### Crystals that contain oxygen and their bulk modulus, longitudinal speed of sound, Debye temperature and mean nearest-neighbour distance

Here we collect 7 crystals that contain oxygen. For each one the table gives the bulk modulus, longitudinal speed of sound, Debye temperature and mean nearest-neighbour distance, calculated with r2SCAN using VASP.

```
crystal   structure  bulk modulus (GPa)  longitudinal speed of sound (km/s)  elastic Debye temperature (K)  mean nearest-neighbour distance (Å)
Bi2SeO2      I4/mmm               86.81                                3.61                            213                                 2.52
Sr3PbO        Pm-3m               46.57                                4.10                            279                                 2.80
SnSO           Imma               68.45                                4.99                            361                                 2.25
SrPd2O6       P-31m               98.26                                5.21                            352                                 2.02
Sn2SO3         R-3m               84.86                                5.35                            400                                 2.18
GaBiSeO6       P312              160.42                                6.08                            468                                 1.89
NiO        P4_2/mmc              214.01                                6.78                            484                                 1.87
```

Sr3PbO comes out on top in mean nearest-neighbour distance, at 2.80 Å, while NiO sits at the bottom with 1.87 Å. If you compare pairs of crystals, the one with the higher longitudinal speed of sound mostly has the smaller mean nearest-neighbour distance. An example that breaks the pattern: Sr3PbO (longitudinal speed of sound 4.10 km/s, mean nearest-neighbour distance 2.80 Å) and Bi2SeO2 (longitudinal speed of sound 3.61 km/s, mean nearest-neighbour distance 2.52 Å). Although the longitudinal speed of sound of Sr3PbO is higher, its mean nearest-neighbour distance is larger.